For 7 crystals that contain tellurium we calculated the minimum direct gaps with PBE, using CP2K 2026.2, and the results are collected in the table below. We took structures that had already been relaxed with PBE+D3(BJ). The mean atomic mass needs no calculation, as it follows from the formula alone.

```
crystal             minimum direct gap (eV)  mean atomic mass (u)
CdMoTeO6 (P-42_1m)                     3.24                    48
MoTeSe (P6_3mc)                        1.31                   101
MoTeSe (P-3m1)                         1.29                   101
WMo3Te4Se4 (P3m1)                      0.91                   108
W3MoTe8 (Pmm2)                         0.73                   139
MoTeSe (P-6m2)                         0.67                   101
W2Te3Se (P-3m1)                        0.62                   138
```

On the whole, crystals with a larger minimum direct gap tend to have a lower mean atomic mass, although the trend is not without exceptions. WMo3Te4Se4 and MoTeSe (P-6m2) run against this tendency. Although the minimum direct gap of WMo3Te4Se4 is larger, 0.91 eV as against 0.67 eV, its mean atomic mass (108 u) is higher than that of MoTeSe (P-6m2) (101 u). Taken as a group, the 3 crystals that contain tungsten average 0.75 eV in minimum direct gap, against 1.63 eV for all other entries.